# Calculation of maximum zone-centre phonon frequency without LO shift and volume per atom for crystals of space group P3m1

The maximum zone-centre phonon frequency without LO shift and volume per atom of 15 crystals of space group P3m1 have been calculated with Stillinger-Weber, using LAMMPS. The results are collected in the following table.

| crystal | max. phonon at Γ, no LO shift (cm⁻¹) | volume per atom (Å³) |
|---|---|---|
| Zn3Cd3TeS5 | 441 | 23.7 |
| CdHg3Se2S2 | 344 | 26.5 |
| Zn4TeSe2S | 424 | 23.7 |
| Zn2TeSe | 314 | 25.6 |
| ZnHg3Se4 | 311 | 26.6 |
| Hg8Se3S5 | 343 | 26.2 |
| Zn5Hg3SeS7 | 454 | 22.1 |
| Zn6Te5Se | 304 | 27.4 |
| Zn3Hg3Se2S4 | 446 | 23.4 |
| Cd3HgS4 | 379 | 24.9 |
| Zn5HgSe2S4 | 456 | 21.7 |
| Zn7CdTe2S6 | 446 | 22.7 |
| Zn3Cd3Se5S | 420 | 24.7 |
| Cd5HgS6 | 381 | 24.9 |
| Cd3HgTe4 | 202 | 33.9 |

Crystals with a higher maximum zone-centre phonon frequency without LO shift tend to have a smaller volume per atom. This tendency is not followed by CdHg3Se2S2 and Zn2TeSe. Although CdHg3Se2S2 has the higher maximum zone-centre phonon frequency without LO shift (344 cm⁻¹, compared with 314 cm⁻¹ for Zn2TeSe), its volume per atom of 26.5 Å³ is larger than the 25.6 Å³ of Zn2TeSe.